Listed in the table are the band gaps of 12 crystals with the spinel structure, computed with GLLB-SC using the GPAW 26.7.0 code. Before these calculations, the structures had been relaxed with another method, PBE. The mean atomic mass in the table is not a calculated result. It follows directly from the chemical formula.

```
crystal	band gap (eV)	mean atomic mass (u)
CaBi2O4	3.7	74.58
In2CdO4	2.6	58.01
Al2HgS4	2.3	54.68
ZnIn2O4	2.9	51.29
Al2CdS4	4.0	42.09
Na2WO4	7.6	41.97
ZnAl2S4	4.0	35.37
Mg2SnO4	4.3	33.05
MgGa2O4	5.8	32.54
Na2MoO4	6.7	29.42
ZnAl2O4	6.5	26.19
Mg2SiO4	8.4	20.10
```

Mg2SiO4 stands out with the largest band gap in the table (8.4 eV), while the smallest band gap belongs to Al2HgS4 (2.3 eV). A larger band gap and a lower mean atomic mass tend to go together in these crystals, even if not every crystal fits the pattern.

One exception is worth pointing out: Na2WO4 has a larger band gap than MgGa2O4 (7.6 eV against 5.8 eV), but its mean atomic mass is higher, 41.97 u compared with 32.54 u. The mean band gap is 3.4 eV for the 3 crystals that contain sulfur and 5.4 eV for all other crystals in the table.